## Table of density, formation energy, volume per atom and density of states near the Fermi level for crystals of space group P2_13

The table below gives the density, formation energy, volume per atom and density of states near the Fermi level of 7 crystals of space group P2_13, calculated with PBE in Quantum ESPRESSO.

```
crystal  density (g/cm³)  formation energy (eV/atom)  volume per atom (Å³)  DOS within 0.2 eV of the Fermi level (states/eV per atom)
MnPb               9.995                        0.47                  21.8                                                        0.9
CrSi               5.481                       −0.28                  12.1                                                        1.0
MoSi               7.112                       −0.36                  14.5                                                        0.7
PdSi               7.667                       −0.37                  14.6                                                        0.3
NiSi               6.244                       −0.39                  11.5                                                        0.3
PtSi              12.204                       −0.47                  15.2                                                        0.2
MnSi               5.982                       −0.47                  11.5                                                        0.6
```

Crystals with a higher density tend, on the whole, to have a larger volume per atom as well. This does not hold for NiSi and CrSi. The density of NiSi is higher, at 6.244 g/cm³ against 5.481 g/cm³, but its volume per atom is smaller, at 11.5 Å³ against 12.1 Å³. Density is the mean atomic mass divided by the volume per atom. With the mass in u and the volume in Å³, multiplying by 1.6605 gives the density in g/cm³. The series NiSi 6.244 g/cm³, PdSi 7.667 g/cm³, PtSi 12.204 g/cm³ varies a single element down its group, and the density grows with each step. At 12.204 g/cm³, the density of PtSi is the highest in the table. That of CrSi, at 5.481 g/cm³, is the lowest.